**Point defects in crystals that contain nitrogen and their calculated maximum atomic spin moment, change in volume per atom and maximum gap near the Fermi level**

Gathered in the table are 10 point defects in crystals that contain nitrogen, together with their maximum atomic spin moment, change in volume per atom and maximum gap near the Fermi level as calculated with VASP using PBE.

```
crystal,crystal structure,defect,max. spin moment of an atom (μB),change in volume (%),max. gap near the Fermi level (eV)
ScAlN2,Cm,16.7% Sr,0.269,4.0,2.63
Si2GeN4,P2_1/m,"Se-doped, cell of 28 atoms",0.263,2.1,1.36
LiH2N,Fddd,25% Si,0.246,22.6,0.68
MgSiN2,Pna2_1,12.5% O,0.219,3.5,1.97
ScN,zinc blende,"Ge-doped, cell of 32 atoms",0.275,4.1,1.06
Si3N4,I-43d,"C-doped, cell of 28 atoms",0.346,1.2,2.40
HfSi2N4,Cc,"C-doped, cell of 28 atoms",0.294,1.2,1.00
ZnSiN2,Pna2_1,"B-doped, cell of 32 atoms",0.108,-2.2,3.07
Al3In2N5,R-3m,"Ti-doped, cell of 40 atoms",0.823,-1.3,1.82
ScAlIn2N4,P-42m,"Hg-doped, cell of 32 atoms",0.097,3.2,0.81
```

Of the crystals in the table, Ti-doped Al3In2N5 has the largest maximum atomic spin moment, at 0.823 μB, while Hg-doped ScAlIn2N4 has the smallest, at 0.097 μB. Across the table, the maximum atomic spin moment and the change in volume per atom appear largely unrelated.